## Work function and density of states near the Fermi level of films with (001) faces

Using VASP and r2SCAN, we calculated the work function and density of states near the Fermi level of 9 films with (001) faces, and the table that follows lists them for each crystal. All calculations start from structures that were relaxed with PBEsol in a previous step.

<table>
<tr><th>crystal</th><th>crystal structure</th><th>film</th><th>work function (eV)</th><th>DOS within 0.2 eV of the Fermi level (states/eV per atom)</th></tr>
<tr><td>Pd3As4P2(001)</td><td>–</td><td>9 Å, P at the surface</td><td>4.78</td><td>0.26</td></tr>
<tr><td>Al2Cu3(001)</td><td>C2/m</td><td>15.5 Å</td><td>4.45</td><td>0.27</td></tr>
<tr><td>Al4CuRh(001)</td><td>–</td><td>13 Å, Rh at the surface</td><td>4.46</td><td>0.38</td></tr>
<tr><td>NiSbS(001)</td><td>P2_13</td><td>11.7 Å</td><td>4.75</td><td>0.39</td></tr>
<tr><td>ThN(001)</td><td>–</td><td>13 Å, Th at the surface</td><td>1.81</td><td>0.42</td></tr>
<tr><td>Zr3Sb2As(001)</td><td>–</td><td>8 Å, As at the surface</td><td>3.73</td><td>0.47</td></tr>
<tr><td>LaTe(001)</td><td>rock salt</td><td>16.0 Å</td><td>2.70</td><td>0.55</td></tr>
<tr><td>TiNiSi2(001)</td><td>–</td><td>10 Å, Ti at the surface</td><td>3.56</td><td>0.57</td></tr>
<tr><td>BaNi2As2(001)</td><td>C2/m</td><td>11.7 Å</td><td>4.22</td><td>0.61</td></tr>
</table>

- Of all the crystals here, BaNi2As2(001) has the highest density of states near the Fermi level (0.61 states/eV per atom), while Pd3As4P2(001) has the lowest (0.26 states/eV per atom).
- As a rule, though not without exceptions, the crystals whose work function is larger are those whose density of states near the Fermi level is lower.
- Not every pair follows the trend. Compare BaNi2As2(001) and ThN(001): the work function is 4.22 eV for BaNi2As2(001) and 1.81 eV for ThN(001), while the density of states near the Fermi level is 0.61 states/eV per atom and 0.42 states/eV per atom, so here the density of states near the Fermi level is higher for the crystal whose work function is larger.
- You will find one more exception when you look at NiSbS(001) and Al2Cu3(001): the work function of NiSbS(001) is larger, 4.75 eV against 4.45 eV, while its density of states near the Fermi level is still higher, 0.39 states/eV per atom compared with 0.27 states/eV per atom.